## Computed c-axis Drude plasma energy, basal-plane product of resistivity and mean free path and volume per atom for a set of crystals of space group P-3m1

We start with 12 crystals of space group P-3m1. Their c-axis Drude plasma energy, basal-plane product of resistivity and mean free path and volume per atom were calculated with PBE in VASP, and the table shows the results.

```
crystal   c-axis Drude plasma energy (eV)  basal-plane product of resistivity and mean free path (×10⁻¹⁶ Ω m²)  volume per atom (Å³)
Au5Mo                                4.80                                                                 22.9                17.603
ZrHf                                 3.76                                                                 15.6                22.925
Ga3Pt2                               3.85                                                                 15.4                17.018
NbAl2Ru3                             3.43                                                                 15.1                14.380
LaZn2Al2                             4.49                                                                 13.3                22.885
Ga3Ag2                               8.16                                                                  9.6                19.623
ZrNb2CN2                             6.74                                                                  7.4                11.401
HfNb2CN2                             6.38                                                                  7.3                11.301
FeCo3                                5.56                                                                  7.0                11.072
AlCo3                                5.12                                                                  6.8                11.591
TiNb2CN2                             7.22                                                                  6.6                10.583
Hf2NbN3                              6.99                                                                  6.3                11.379
```

At one end of the range is Ga3Ag2, whose c-axis Drude plasma energy is highest in the table at 8.16 eV, and at the other end is NbAl2Ru3, whose c-axis Drude plasma energy is lowest, at 3.43 eV. If you sort the table by basal-plane product of resistivity and mean free path, you will find that a larger basal-plane product of resistivity and mean free path generally means a lower c-axis Drude plasma energy. Ga3Ag2 and AlCo3 are an example that does not fit. Although the basal-plane product of resistivity and mean free path of Ga3Ag2 is larger (9.6 ×10⁻¹⁶ Ω m², versus 6.8 ×10⁻¹⁶ Ω m² for AlCo3), its c-axis Drude plasma energy is higher (8.16 eV, versus 5.12 eV). Another exception is found with Au5Mo and NbAl2Ru3. Au5Mo has the larger basal-plane product of resistivity and mean free path of the two (22.9 ×10⁻¹⁶ Ω m² against 15.1 ×10⁻¹⁶ Ω m²), yet its c-axis Drude plasma energy is higher than that of NbAl2Ru3 (4.80 eV against 3.43 eV).